For 11 crystals of space group I4/mmm that contain carbon, we calculated the elastic constant C11, mean nearest-neighbour distance and elastic constant C13 with PET-OMAD-S, using UPET. The results are given below.

```
crystal	C11 (GPa)	mean nearest-neighbour distance (Å)	C13 (GPa)
Pb4CCl4	62.39	2.791	41.29
Ta4VC5	520.32	2.148	136.01
Zr4Bi4C	81.28	2.676	51.33
Zr2TaC3	438.08	2.250	76.81
C	923.42	1.517	49.11
ZrTa2C3	471.22	2.218	105.00
HfTa3C4	631.41	2.229	116.33
Ta3W2C5	526.65	2.183	173.58
ZrTi2CN2	441.45	2.105	99.98
Ca4CCl4	100.58	2.691	40.23
Zr4Sb4C	88.03	2.631	58.61
```

Values of the mean nearest-neighbour distance lie between 1.517 Å, for C, and 2.791 Å, for Pb4CCl4. The elastic constant C11 mostly decreases as the mean nearest-neighbour distance increases. Compared with ZrTi2CN2, HfTa3C4 has a larger mean nearest-neighbour distance (2.229 Å against 2.105 Å) but a higher elastic constant C11 (631.41 GPa against 441.45 GPa), contrary to the trend.